## Density, volume per atom and band gap of crystals that contain strontium

Consider the 10 crystals that contain strontium in the table below, whose density, volume per atom and band gap have been obtained from PBE+U calculations run in the unnamed code. Note that the column for the mean atomic mass comes from the formula alone and not from the calculations.

| crystal | density (g/cm³) | volume per atom (Å³) | band gap (eV) | mean atomic mass (u) |
|---|---|---|---|---|
| Sr2ZrHfO6 (P4/mmm) | 6.233 | 14.411 | 3.5 | 54.09 |
| BaSrZr2O6 (R3m) | 5.628 | 14.852 | 3.3 | 50.34 |
| Sr2ZrTiO6 (I4/m) | 5.159 | 13.207 | 3.0 | 41.03 |
| BaSrZrTiO6 (F-43m) | 5.576 | 13.699 | 2.7 | 46.00 |
| SrCaTi2O6 (Pmm2) | 4.327 | 12.259 | 2.5 | 31.94 |
| Sr2ZrSnO6 (P4/mmm) | 5.629 | 14.194 | 2.4 | 48.12 |
| Sr2TiSnO6 (P4/mmm) | 5.557 | 13.083 | 2.3 | 43.78 |
| Sr2TiCrO6 (P4/mmm) | 5.166 | 11.928 | 0.0 | 37.11 |
| Sr2TiMoO6 (P4/mmm) | 5.485 | 12.566 | 0.0 | 41.51 |
| Sr2ZrNbO6 (P4/mmm) | 5.414 | 13.967 | 0.0 | 45.54 |

The volume per atom is largest for BaSrZr2O6, at 14.852 Å³, and smallest for Sr2TiCrO6, at 11.928 Å³. If we order the crystals by volume per atom, the mean atomic mass mostly increases along the list, so a larger volume per atom tends to come with a higher mean atomic mass.

A case that runs against it is BaSrZr2O6, whose volume per atom of 14.852 Å³ exceeds the 14.411 Å³ of Sr2ZrHfO6, while its mean atomic mass of 50.34 u is lower than the value for Sr2ZrHfO6, 54.09 u. For the 6 crystals that contain zirconium, the volume per atom averages 14.055 Å³, whereas the remaining crystals have a mean of 12.459 Å³.